For 13 point defects in crystals that contain germanium, the distance to the site's neighbours and maximum gap near the Fermi level were calculated with r2SCAN using the unnamed code, and the results are collected below.

```
crystal,crystal structure,defect,mean distance to neighbours (Å),max. gap near the Fermi level (eV)
SiGe9,I-4m2,"Al-doped, cell of 50 atoms",2.46,0.54
Mg2Ge,antifluorite,"Ca-doped, cell of 24 atoms",2.84,0.57
GeTe,R3m,"Be-doped, cell of 32 atoms",3.05,0.64
Ca3GeO,Imma,"Sb-doped, cell of 30 atoms",3.39,0.37
Mg2HfGeO6,R3,"Ga-doped, cell of 40 atoms",2.01,4.70
CaHgGeSe3,P-6,"Ga-doped, cell of 36 atoms",2.31,0.75
GeO2,rutile,25% Se,2.01,1.86
Sc2Ge2O7,C2/m,"Sn-doped, cell of 33 atoms",1.94,4.69
Ge2SnO6,C2,"Ta-doped, cell of 36 atoms",1.85,3.36
GeNi2O4,spinel,"Al-doped, cell of 28 atoms",1.93,1.84
SiGe5AsP5,–,"6.67% S, sheet",2.33,1.55
GeS2,Fdd2,"Se-doped, cell of 36 atoms",2.36,2.72
Al6Ge5,R-3c,"Ga-doped, cell of 66 atoms",2.57,0.50
```

A larger maximum gap near the Fermi level tends to come with a smaller distance to the site's neighbours in this table. Ga-doped Mg2HfGeO6 does not fit this tendency. Its maximum gap near the Fermi level is larger than that of Al-doped GeNi2O4 (4.70 eV against 1.84 eV), yet its distance to the site's neighbours is larger (2.01 Å against 1.93 Å).